### Table of ionisation energy, electron affinity and band gap for films that contain oxygen

The following table collects the calculated ionisation energy, electron affinity and band gap of 12 films that contain oxygen. The calculations were carried out in SIESTA 5.4.2 at the LDA level. Before these calculations, the structures were relaxed with HSE06.

```
crystal	crystal structure	film	ionisation energy (eV)	electron affinity (eV)	band gap (eV)
ZnGeO3(001)	Pnma	10.0 Å	7.160	5.73	1.43
Li3AlGa2O6(010)	Cm	13.8 Å	6.132	4.56	1.58
TaGaO4(001)	P2/c	5.0 Å	7.128	4.41	2.72
ScHfTaO6(100)	P4_2nm	9.6 Å	7.872	4.39	3.48
TaNO(110)	P2_1/c	3.5 Å	5.901	4.22	1.68
ZrGeO4(101)	I4_1/a	13.3 Å	6.236	2.92	3.31
HfO2(101)	P4_2/nmc	5.8 Å	6.850	2.85	4.00
BaMoO4(001)	I4_1/a	6.3 Å	6.731	2.70	4.03
K2Ge2Pb2O7(10-10)	P-3	15.0 Å	4.666	2.28	2.39
SrCa4O5(010)	C2/m	5.1 Å	2.892	1.43	1.46
CaAl2O4(010)	P2_1/m	9.4 Å	5.727	1.40	4.33
SrO2(100)	Cmcm	12.9 Å	3.922	1.27	2.65
```

A larger electron affinity goes, as a rule, with a higher ionisation energy. A counterexample is provided by Li3AlGa2O6(010) and HfO2(101). The electron affinity is 4.56 eV for Li3AlGa2O6(010) and 2.85 eV for HfO2(101), so that of Li3AlGa2O6(010) is larger. The ionisation energy is 6.132 eV for Li3AlGa2O6(010) and 6.850 eV for HfO2(101), so that of Li3AlGa2O6(010) is lower. Of all crystals listed, ZnGeO3(001) has the largest electron affinity (5.73 eV) and SrO2(100) the smallest (1.27 eV).